# Films that contain antimony and their band gap, ionisation energy and electron affinity

Below you will find 12 films that contain antimony. Their band gap, ionisation energy and electron affinity were computed with r2SCAN+D3(BJ) in VASP. All structures used here were first relaxed with r2SCAN.

| crystal | crystal structure | film | band gap (eV) | ionisation energy (eV) | electron affinity (eV) |
|---|---|---|---|---|---|
| Al5SbAs3P(010) | Cm | 6.1 Å | 0.476 | 5.461 | 4.985 |
| Ga2InSbAs2(11-20) | P3m1 | 6.4 Å | 0.554 | 5.125 | 4.571 |
| Al2GaSb2As(100) | Imm2 | 10.7 Å | 0.949 | 5.150 | 4.200 |
| In2SbAs(11-20) | R3m | 8.9 Å | 1.004 | 4.956 | 3.952 |
| GaIn2SbAs2(010) | Imm2 | 12.9 Å | 0.827 | 4.747 | 3.920 |
| InBSb2(11-20) | P3m1 | 6.1 Å | 0.167 | 4.036 | 3.870 |
| Al2SbP(11-20) | P3m1 | 18.4 Å | 0.998 | 4.826 | 3.828 |
| Al3SbPN(010) | Cm | 7.3 Å | 1.429 | 5.203 | 3.774 |
| CsSbF6(11-20) | R-3 | 11.3 Å | 6.221 | 9.980 | 3.759 |
| AlGaSbAs(11-20) | R3m | 4.2 Å | 1.805 | 5.433 | 3.628 |
| AlInSbP(11-20) | R3m | 4.3 Å | 1.958 | 5.550 | 3.592 |
| NaZnSb(100) | P4/nmm | 11.0 Å | 0.208 | 3.688 | 3.480 |

- On the whole, a higher ionisation energy goes with a larger band gap in this table. Expect some exceptions.
- An example that breaks the pattern: Al5SbAs3P(010) (ionisation energy 5.461 eV, band gap 0.476 eV) and In2SbAs(11-20) (ionisation energy 4.956 eV, band gap 1.004 eV). Although the ionisation energy of Al5SbAs3P(010) is higher, its band gap is smaller.
- CsSbF6(11-20) comes out on top in ionisation energy, at 9.980 eV, while NaZnSb(100) sits at the bottom with 3.688 eV.